The table we put together listed the electron affinity and ionisation energy of 7 films with (010) faces, all calculated with WC in SIESTA. The geometries came from an earlier relaxation with r2SCAN.

<table>
<tr><th>crystal</th><th>crystal structure</th><th>film</th><th>electron affinity (eV)</th><th>ionisation energy (eV)</th></tr>
<tr><td>Na5LiC6(010)</td><td>Imm2</td><td>12.1 Å</td><td>1.03</td><td>4.48</td></tr>
<tr><td>In3SbAsP(010)</td><td>Cm</td><td>8.9 Å</td><td>3.74</td><td>4.81</td></tr>
<tr><td>Ge2TeSe(010)</td><td>Cm</td><td>8.1 Å</td><td>4.06</td><td>4.92</td></tr>
<tr><td>Sc2Ge2Te4Se(010)</td><td>Cm</td><td>5.8 Å</td><td>3.70</td><td>5.04</td></tr>
<tr><td>CuPbAsO4(010)</td><td>P-1</td><td>11.4 Å</td><td>3.53</td><td>5.62</td></tr>
<tr><td>Li2TiO3(010)</td><td>C2/c</td><td>8.6 Å</td><td>4.15</td><td>6.31</td></tr>
<tr><td>LiCoF4(010)</td><td>P2_1/c</td><td>4.8 Å</td><td>7.35</td><td>7.47</td></tr>
</table>

Looking down the ionisation energy column, LiCoF4(010) came out on top with 7.47 eV, while Na5LiC6(010) was at the other end with 4.48 eV. On the whole, ionisation energy and electron affinity moved together here. Where the ionisation energy was higher, the electron affinity was mostly larger. Take CuPbAsO4(010) and In3SbAsP(010). CuPbAsO4(010) had a higher ionisation energy (5.62 eV vs. 4.81 eV) but a smaller electron affinity (3.53 eV vs. 3.74 eV), which went against the trend. When we split the table, the 3 crystals that contain lithium averaged an ionisation energy of 6.09 eV and the rest one of 5.10 eV.